### Mean nearest-neighbour distance and band gap in a set of crystals of four elements

The following table gives calculated values for the mean nearest-neighbour distance and band gap of 7 crystals of four elements. All values come from vdW-DF-C09 calculations performed in SIESTA 5.4.2.

| crystal | structure | mean nearest-neighbour distance (Å) | band gap (eV) |
|---|---|---|---|
| Na2SnH6O6 | R-3 | 1.2494 | 3.14 |
| Sr2ZrTiO6 | P4mm | 2.0949 | 2.46 |
| Al6SbAsP4 | C222 | 2.4279 | 1.13 |
| ReWTeS3 | P2_1/m | 2.4592 | 0.00 |
| ZrHf3Se5S3 | P3m1 | 2.6109 | 0.20 |
| PtSnSeS3 | P3m1 | 2.5285 | 0.38 |
| MgGa2SiO6 | P-6m2 | 1.8385 | 0.52 |

Of all the entries, Na2SnH6O6 shows the largest band gap (3.14 eV) and ReWTeS3 the smallest (0.00 eV). A larger band gap is usually accompanied by a smaller mean nearest-neighbour distance in this table. Not every pair follows the trend. Sr2ZrTiO6, whose band gap is larger than that of MgGa2SiO6 (2.46 eV versus 0.52 eV), has a mean nearest-neighbour distance of 2.0949 Å, which is larger than the 1.8385 Å found for MgGa2SiO6.